Films that contain tellurium: maximum atomic spin moment and surface energy

The table below gives the maximum atomic spin moment and surface energy for 20 films that contain tellurium. All numbers come from PBEsol calculations run in VASP.

```
crystal           crystal structure    film  max. spin moment of an atom (μB)  surface energy (J/m²)
MnCoTeC(100)                 Pmn2_1   8.8 Å                              2.03                   0.12
MnHgTe2(11-20)                  R3m   9.1 Å                              4.26                   0.27
Tl2NiSnTe4(100)               I-42m   4.2 Å                              0.94                   0.29
MnCdTe2(11-20)                 P3m1   6.8 Å                              4.27                   0.32
Mn3Cd2Te5(11-20)                R3m   9.0 Å                              4.31                   0.32
ZnCoTe2(11-20)                  R3m   6.2 Å                              1.58                   0.37
Eu2TeS(110)                  P4/mmm   6.1 Å                              6.65                   0.38
MnTe2(001)                     Pa-3   6.3 Å                              3.17                   0.46
Fe2TeSe(11-20)                P-6m2   3.9 Å                              1.39                   0.49
MnPdTe2(10-10)                P-3m1   3.6 Å                              3.90                   0.52
CeTe(001)                 rock salt  12.5 Å                              1.00                   0.52
CrPtTe2(11-20)                P-3m1   8.3 Å                              3.04                   0.52
Cr3Te4(110)                    C2/m  11.2 Å                              3.38                   0.64
MnNiTe2(11-20)                 R-3m   7.6 Å                              3.96                   0.67
MnCrTe2(11-20)                P-3m1   8.2 Å                              3.67                   0.68
Cr2Te3(11-20)                   R-3  10.2 Å                              3.17                   0.69
CrTe(11-20)               NiAs type   6.1 Å                              3.45                   0.72
MnFeTe2(11-20)                P-3m1   6.1 Å                              3.46                   0.87
FeTe(11-20)               NiAs type   6.0 Å                              1.88                   0.98
FeTe2(001)                     Pnnm   9.6 Å                              1.93                   1.11
```

Among these crystals, the maximum atomic spin moment is largest for Eu2TeS(110), with 6.65 μB. It is smallest for Tl2NiSnTe4(100), with 0.94 μB. The surface energy does not show a clear connection to the maximum atomic spin moment here.